### Data brief on gallium-doped crystals that contain nitrogen: gap between filled and empty levels and change in volume per atom

Below are the gap between filled and empty levels and change in volume per atom of 9 gallium-doped crystals that contain nitrogen, each calculated with PBEsol using VASP.

| crystal | crystal structure | defect | gap between filled and empty levels (eV) | change in volume (%) |
|---|---|---|---|---|
| AlBN2 | R3m | Ga-doped, cell of 28 atoms | 2.99 | 0.588 |
| AlN | rock salt | Ga-doped, cell of 32 atoms | 3.65 | 0.918 |
| YScInN3 | P3m1 | Ga-doped, cell of 24 atoms | 0.99 | -1.933 |
| Mg2AlIN2 | I-4m2 | Ga-doped, cell of 30 atoms | 0.00 | 0.015 |
| AlIn3N4 | Pm | Ga-doped, cell of 32 atoms | 0.28 | 0.515 |
| Sc2AlInN4 | Pmm2 | Ga-doped, cell of 32 atoms | 1.28 | 0.564 |
| In6As5N | P31m | Ga-doped, cell of 36 atoms | 0.00 | -1.355 |
| SiGe2Sn3N8 | C2/m | Ga-doped, cell of 28 atoms | 0.00 | -1.937 |
| ScAlN2 | P-3m1 | Ga-doped, cell of 48 atoms | 0.23 | 0.494 |

Crystals with a larger gap between filled and empty levels mostly have a larger change in volume per atom as well, though not in every case. Compare Ga-doped YScInN3 with Ga-doped Mg2AlIN2: Ga-doped YScInN3 has the larger gap between filled and empty levels (0.99 eV versus 0.00 eV), but a change in volume per atom (-1.933 %) that is smaller than that of Ga-doped Mg2AlIN2 (0.015 %).